Calculated effective electron mass and band gap of crystals of four elements

Below are calculated effective electron mass and band gap for 10 crystals of four elements. The method throughout is r2SCAN+D3(BJ), and the code is the unnamed code. Before these calculations, all structures had been relaxed with r2SCAN.

| crystal | structure | electron mass (mₑ) | band gap (eV) |
|---|---|---|---|
| LaMg2TaO6 | C2/m | 0.6 | 3.7 |
| SiGe2SnO8 | C2 | 0.5 | 3.7 |
| Cs4Sn4BrCl11 | Pm | 0.9 | 3.4 |
| NbGa2SbO8 | Cm | 0.4 | 3.3 |
| Sc3AlGa2N6 | Cm | 0.4 | 2.6 |
| Zn2BeSe2S | P3m1 | 0.2 | 2.5 |
| Zn3Al2SnO8 | Cm | 0.3 | 2.3 |
| Mg2Zn3CdO6 | Cm | 0.2 | 1.6 |
| La3Ti2N3O4 | I-4m2 | 0.5 | 1.4 |
| MgZn2Cd2Te5 | R3m | 0.1 | 1.3 |

Of all the entries, Cs4Sn4BrCl11 has the largest effective electron mass, at 0.9 mₑ, and MgZn2Cd2Te5 has the smallest, at 0.1 mₑ. The band gap and the effective electron mass mostly rise together here, with a few crystals out of step. For Zn2BeSe2S and La3Ti2N3O4 the rule breaks down. The band gap is 2.5 eV for Zn2BeSe2S and 1.4 eV for La3Ti2N3O4, while the effective electron mass is 0.2 mₑ for Zn2BeSe2S and 0.5 mₑ for La3Ti2N3O4, so the effective electron mass of Zn2BeSe2S is smaller. The mean effective electron mass is 0.2 mₑ among the 4 crystals that contain zinc and 0.6 mₑ among the rest.